Calculations with MACE-MPA-0 in MACE provided the elastic constant C44, density and transverse speed of sound of the 9 crystals of three elements in the table.

| crystal | structure | C44 (GPa) | density (g/cm³) | transverse speed of sound (km/s) |
|---|---|---|---|---|
| Hf5CrN6 | P4/mmm | 85.0 | 12.602 | 2.98 |
| Mn6PtIr | P-6m2 | 65.5 | 12.275 | 2.80 |
| SiPbO3 | cubic perovskite | 167.1 | 8.772 | 2.82 |
| Ti2CuRu | P4/mmm | 63.9 | 7.487 | 2.72 |
| InCuSn2 | P-6m2 | 17.4 | 7.061 | 1.29 |
| Zn4CuO5 | R3m | 26.1 | 5.458 | 2.46 |
| ZnCd2Se3 | P3m1 | 12.9 | 5.216 | 1.71 |
| NiPdSi4 | P4/mmm | 15.1 | 5.128 | 2.09 |
| Ba3GaO | Pm-3m | 16.8 | 5.050 | 1.84 |

Crystals with a higher elastic constant C44 tend to have a higher density, although not without exception. One deviation concerns Ba3GaO and ZnCd2Se3: with 16.8 GPa against 12.9 GPa, Ba3GaO has the higher elastic constant C44, yet its density, 5.050 g/cm³, is lower than the 5.216 g/cm³ of ZnCd2Se3. The highest density in the table is found for Hf5CrN6, with 12.602 g/cm³. The lowest density is that of Ba3GaO, with 5.050 g/cm³.